Listed here are the densities of states near the Fermi level of 10 crystals of space group I4/mmm that contain carbon, as obtained from PBE calculations run in CP2K. Before these calculations, all structures were relaxed with PBEsol. One column, the mean atomic mass, comes from the formula rather than from the calculations.

```
crystal	DOS within 0.2 eV of the Fermi level (states/eV per atom)	mean atomic mass (u)
Hf2TaC3	0.21	96
Hf4TaC5	0.18	95
Ta3NbC4	0.32	85
Hf4VC5	0.28	82
ZrTa2C3	0.29	82
HfNb2CN2	0.40	67
Zr2TaC3	0.24	67
Zr4TaC5	0.20	61
TaV4C5	0.54	44
Ti4TaC5	0.21	43
```

For this set of crystals, the density of states near the Fermi level and the mean atomic mass appear to vary independently of each other. The highest density of states near the Fermi level in the table belongs to TaV4C5, at 0.54 states/eV per atom. The lowest belongs to Hf4TaC5, at 0.18 states/eV per atom. The series Ti4TaC5 0.21 states/eV per atom, Zr4TaC5 0.20 states/eV per atom, Hf4TaC5 0.18 states/eV per atom replaces one element by the next heavier member of its group each time. The density of states near the Fermi level drops with every replacement.